Using the unnamed code and r2SCAN, we obtained the density of states near the Fermi level, substitution energy and change in volume per atom of 10 point defects in crystals that contain tungsten, listed in the table that follows.

| crystal | crystal structure | defect | DOS within 0.4 eV of the Fermi level (states/eV per atom) | substitution energy (eV) | change in volume (%) |
|---|---|---|---|---|---|
| WN | WC type | Cr-doped, cell of 36 atoms | 0.5 | -1.9 | -0.43 |
| Pt2W | Immm | Nb-doped, cell of 27 atoms | 0.5 | -1.4 | 0.48 |
| W2B | I4/mcm | Nb-doped, cell of 24 atoms | 0.5 | -0.5 | 0.67 |
| TaWMo | I4mm | Ti-doped, cell of 27 atoms | 0.4 | 0.1 | -0.44 |
| W4Si5Ge3 | Amm2 | As-doped, cell of 24 atoms | 0.2 | 0.4 | 0.23 |
| W3MoSi8 | Cmmm | Ga-doped, cell of 36 atoms | 0.1 | 0.5 | 0.45 |
| TaWMoP3 | P3m1 | As-doped, cell of 24 atoms | 0.4 | 1.0 | 0.92 |
| WSi2 | I4/mmm | Rh-doped, cell of 48 atoms | 0.2 | 2.3 | 0.59 |
| Nb2WSi3C6 | P3m1 | Ge-doped, cell of 48 atoms | 0.3 | 3.4 | 3.19 |
| WB3 | R-3m | Al-doped, cell of 32 atoms | 0.1 | 3.8 | 3.52 |

At the top end of the substitution energy values sits Al-doped WB3 with 3.8 eV. At the bottom end is Cr-doped WN with -1.9 eV. As a rule, though not a strict one, the density of states near the Fermi level decreases as the substitution energy increases. One departure concerns Ge-doped Nb2WSi3C6 and Ga-doped W3MoSi8. With 3.4 eV, Ge-doped Nb2WSi3C6 has a higher substitution energy than Ga-doped W3MoSi8 with 0.5 eV, but its density of states near the Fermi level is higher: 0.3 states/eV per atom compared with 0.1 states/eV per atom. Another case runs against the tendency as well. Although the substitution energy of As-doped TaWMoP3 (1.0 eV) is higher than that of As-doped W4Si5Ge3 (0.4 eV), the density of states near the Fermi level of As-doped TaWMoP3 is higher than that of As-doped W4Si5Ge3, with 0.4 states/eV per atom against 0.2 states/eV per atom. Each defect is neutral, and its energy is defined for atoms exchanged with the pure elements.